Estimated Vickers hardness, elastic constant C33 and bulk modulus of crystals that contain tin

We used VASP with PBEsol to calculate the estimated Vickers hardness, elastic constant C33 and bulk modulus of 12 crystals that contain tin, and the table summarizes what came out.

| crystal | structure | estimated Vickers hardness (GPa) | C33 (GPa) | bulk modulus (GPa) |
|---|---|---|---|---|
| GeSn2N4 | R3m | 16.5 | 387.0 | 187.7 |
| Si7Ge8Sn | P-4m2 | 8.0 | 129.4 | 77.1 |
| Si5Sn | I-4m2 | 7.6 | 131.9 | 81.4 |
| Si4GeSn | I-4m2 | 7.6 | 128.2 | 77.5 |
| Si11Sn | P3m1 | 7.6 | 195.5 | 86.5 |
| Si5GeSn2 | P-42m | 6.9 | 119.3 | 72.6 |
| Si5Sn3 | P-4m2 | 6.2 | 107.3 | 67.9 |
| SiSn | P-6m2 | 5.5 | 138.4 | 61.5 |
| SiGeSn2 | P-4m2 | 5.1 | 88.3 | 57.3 |
| Ge2Sn | I4_1/amd | 5.0 | 89.0 | 55.9 |
| SiGe2Sn3 | P3m1 | 4.1 | 104.3 | 52.6 |
| SiSn5 | P-3m1 | 3.5 | 83.9 | 45.4 |

The elastic constant C33 is highest for GeSn2N4 (387.0 GPa) and lowest for SiSn5 (83.9 GPa). There is a general tendency for the elastic constant C33 to be higher where the bulk modulus is higher. Si4GeSn and SiSn run against this tendency. Although the bulk modulus of Si4GeSn is higher, 77.5 GPa as against 61.5 GPa, its elastic constant C33 (128.2 GPa) is lower than that of SiSn (138.4 GPa).